This brief covers 16 crystals of two elements. The minimum direct gaps in the table come from my PW91 calculations in VASP 6.6.1. The geometries come from an earlier relaxation with PBE. Mean atomic masses come from the chemical formulas and are not part of the computed results.

```json
[
  {"crystal": "In2S3 (R-3c)", "mean atomic mass (u)": 65.2, "minimum direct gap (eV)": 0.492},
  {"crystal": "ZrO2 (P2_1/c)", "mean atomic mass (u)": 41.1, "minimum direct gap (eV)": 3.710},
  {"crystal": "TiC (P6_3mc)", "mean atomic mass (u)": 29.9, "minimum direct gap (eV)": 0.479},
  {"crystal": "PbS (P6_3mc)", "mean atomic mass (u)": 119.6, "minimum direct gap (eV)": 1.106},
  {"crystal": "RuSi (P2_13)", "mean atomic mass (u)": 64.6, "minimum direct gap (eV)": 0.319},
  {"crystal": "ScN (P6_3/mmc)", "mean atomic mass (u)": 29.5, "minimum direct gap (eV)": 1.150},
  {"crystal": "ZnO (rock salt)", "mean atomic mass (u)": 40.7, "minimum direct gap (eV)": 2.015},
  {"crystal": "Si5Sn3 (C2/c)", "mean atomic mass (u)": 62.1, "minimum direct gap (eV)": 0.575},
  {"crystal": "TiO2 (rutile)", "mean atomic mass (u)": 26.6, "minimum direct gap (eV)": 1.802},
  {"crystal": "SiC2 (P3m1)", "mean atomic mass (u)": 17.4, "minimum direct gap (eV)": 2.854},
  {"crystal": "HfO2 (I4_1/amd)", "mean atomic mass (u)": 70.2, "minimum direct gap (eV)": 4.600},
  {"crystal": "Si5C3 (C2/c)", "mean atomic mass (u)": 22.1, "minimum direct gap (eV)": 0.448},
  {"crystal": "SiC (P3m1)", "mean atomic mass (u)": 20.0, "minimum direct gap (eV)": 3.124},
  {"crystal": "ZnAs (Pbca)", "mean atomic mass (u)": 70.2, "minimum direct gap (eV)": 0.608},
  {"crystal": "Cs2Se3 (Cmc2_1)", "mean atomic mass (u)": 100.5, "minimum direct gap (eV)": 0.849},
  {"crystal": "Si5Ge3 (C2/c)", "mean atomic mass (u)": 44.8, "minimum direct gap (eV)": 0.740}
]
```

I find no clear link between the minimum direct gap and the mean atomic mass for these crystals.